# Log entry, crystals of three elements: band gap, volume per atom and formation energy

What follows are 14 crystals of three elements with their band gap, volume per atom and formation energy. Every value comes from our own LAK calculations in VASP.

| crystal | structure | band gap (eV) | volume per atom (Å³) | formation energy (eV/atom) |
|---|---|---|---|---|
| Y6Al2O | Fm-3m | 0.000 | 25.130 | -0.86 |
| GaInSb2 | P-4m2 | 0.000 | 34.123 | -0.29 |
| Na2PdO6 | R-3 | 0.571 | 11.292 | -0.76 |
| Al5BSb6 | P3m1 | 0.000 | 28.888 | -0.03 |
| GaInSb2 | P3m1 | 0.000 | 34.060 | -0.28 |
| HfWN2 | P-6 | 0.000 | 11.773 | -1.06 |
| GeSnS4 | Cmmm | 0.000 | 22.355 | -0.17 |
| HfTiSi2 | Cmmm | 0.000 | 16.404 | -0.35 |
| TiSiO4 | F-43m | 4.559 | 20.698 | -3.14 |
| Hf3SnO8 | C222 | 4.822 | 14.011 | -3.45 |
| Ta3AlC | Pm-3m | 0.000 | 15.959 | -0.14 |
| LiBrO3 | R3m | 4.248 | 15.991 | -0.69 |
| ZrSiO4 | Cmmm | 2.035 | 10.454 | -3.09 |
| CaZnO2 | P3m1 | 2.068 | 15.121 | -2.35 |

Crystals with a larger band gap tend to have a lower formation energy, though this is a tendency and not a strict rule. An exception to watch for is LiBrO3. Its band gap of 4.248 eV is above the 0.000 eV of HfWN2, and still its formation energy (-0.69 eV/atom) is higher than that of HfWN2 (-1.06 eV/atom). Of all the entries, Al5BSb6 has the highest formation energy, at -0.03 eV/atom, and Hf3SnO8 has the lowest, at -3.45 eV/atom.